# Crystals of four elements: maximum zone-centre phonon frequency without LO shift and Young's modulus

The table holds calculated maximum zone-centre phonon frequency without LO shift and Young's modulus. It covers 17 crystals of four elements. The calculations used PET-OMat-S in UPET.

```json
[
  {"crystal": "SrTiCuH6 (F-43m)", "max. phonon at Γ, no LO shift (cm⁻¹)": 1425, "Young's modulus (GPa)": 58},
  {"crystal": "Ta3V2CrC6 (C2/m)", "max. phonon at Γ, no LO shift (cm⁻¹)": 680, "Young's modulus (GPa)": 430},
  {"crystal": "IrRu2MoO8 (Cmm2)", "max. phonon at Γ, no LO shift (cm⁻¹)": 666, "Young's modulus (GPa)": 254},
  {"crystal": "HfVCN (R3m)", "max. phonon at Γ, no LO shift (cm⁻¹)": 659, "Young's modulus (GPa)": 367},
  {"crystal": "Mn3Co3Ni2N2 (P-4m2)", "max. phonon at Γ, no LO shift (cm⁻¹)": 631, "Young's modulus (GPa)": 191},
  {"crystal": "ZrNb2MoN4 (P2/m)", "max. phonon at Γ, no LO shift (cm⁻¹)": 533, "Young's modulus (GPa)": 396},
  {"crystal": "HfCoRuSi2 (Cmme)", "max. phonon at Γ, no LO shift (cm⁻¹)": 499, "Young's modulus (GPa)": 214},
  {"crystal": "HfNb2WSi4 (Pm)", "max. phonon at Γ, no LO shift (cm⁻¹)": 425, "Young's modulus (GPa)": 234},
  {"crystal": "Zr2PtWSi4 (Pm)", "max. phonon at Γ, no LO shift (cm⁻¹)": 400, "Young's modulus (GPa)": 156},
  {"crystal": "NiPtSiGe (Pmc2_1)", "max. phonon at Γ, no LO shift (cm⁻¹)": 370, "Young's modulus (GPa)": 153},
  {"crystal": "Al2Cu2Te3S (C2)", "max. phonon at Γ, no LO shift (cm⁻¹)": 367, "Young's modulus (GPa)": 64},
  {"crystal": "Cu6Te2SeS3 (P3m1)", "max. phonon at Γ, no LO shift (cm⁻¹)": 327, "Young's modulus (GPa)": 32},
  {"crystal": "NaLi2LaBi2 (P-3m1)", "max. phonon at Γ, no LO shift (cm⁻¹)": 318, "Young's modulus (GPa)": 61},
  {"crystal": "TiVMnCu (P4mm)", "max. phonon at Γ, no LO shift (cm⁻¹)": 316, "Young's modulus (GPa)": 124},
  {"crystal": "SrCaMg4Sb4 (P2/m)", "max. phonon at Γ, no LO shift (cm⁻¹)": 255, "Young's modulus (GPa)": 61},
  {"crystal": "Cd6Te3SeS2 (P31m)", "max. phonon at Γ, no LO shift (cm⁻¹)": 245, "Young's modulus (GPa)": 36},
  {"crystal": "BaSrIn4Sb4 (P-3m1)", "max. phonon at Γ, no LO shift (cm⁻¹)": 172, "Young's modulus (GPa)": 47}
]
```

There is a positive tendency. Where the maximum zone-centre phonon frequency without LO shift is higher, the Young's modulus is mostly higher too. Not every pair fits. For SrTiCuH6 the maximum zone-centre phonon frequency without LO shift is 1425 cm⁻¹ and the Young's modulus is 58 GPa. For HfNb2WSi4 they are 425 cm⁻¹ and 234 GPa. The Young's modulus of SrTiCuH6 is lower, although its maximum zone-centre phonon frequency without LO shift is higher. SrTiCuH6 has the highest maximum zone-centre phonon frequency without LO shift in the table, 1425 cm⁻¹. BaSrIn4Sb4 has the lowest maximum zone-centre phonon frequency without LO shift, 172 cm⁻¹. Whether each crystal can be made remains open. Some appear only on paper.